For 13 point defects in crystals that contain phosphorus, the gap between filled and empty levels and maximum atomic spin moment below were computed with r2SCAN+rVV10 using the unnamed code.

| crystal | crystal structure | defect | gap between filled and empty levels (eV) | max. spin moment of an atom (μB) |
|---|---|---|---|---|
| AlPO4 | I-4 | Ge-doped, cell of 30 atoms | 0.82 | 0.18 |
| ZnSnP2 | I-42d | Mo-doped, cell of 40 atoms | 0.80 | 1.25 |
| CdSiP2 | I-42d | Fe-doped, cell of 40 atoms | 0.75 | 3.27 |
| Cu2AgPS4 | I-42m | Mn-doped, cell of 32 atoms | 0.27 | 3.72 |
| FePS | P2_1/c | 12.5% Si | 0.25 | 1.07 |
| InP | wurtzite | Ta-doped, cell of 36 atoms | 0.24 | 0.94 |
| RuP2 | Pnnm | Mn-doped, cell of 24 atoms | 0.22 | 1.20 |
| GaAlP2 | R3m | Al-on-P antisite (next to 3 Ga and 1 P), cell of 28 atoms | 0.03 | 0.14 |
| CrPS4 | C2/m | Cr vacancy, cell of 35 atoms | 0.00 | 2.70 |
| BaLiP | P-62m | Ge-doped, cell of 27 atoms | 0.00 | 0.25 |
| AlIn3P3N | Amm2 | In vacancy (next to 1 N), cell of 31 atoms | 0.00 | 0.48 |
| GaP | zinc blende | Co-doped, cell of 54 atoms | 0.00 | 1.83 |
| BP | R3m | O-doped, cell of 50 atoms | 0.00 | 0.03 |

In this table, gap between filled and empty levels and maximum atomic spin moment show no clear relation. At the extremes of maximum atomic spin moment stand Mn-doped Cu2AgPS4 with 3.72 μB and O-doped BP with 0.03 μB.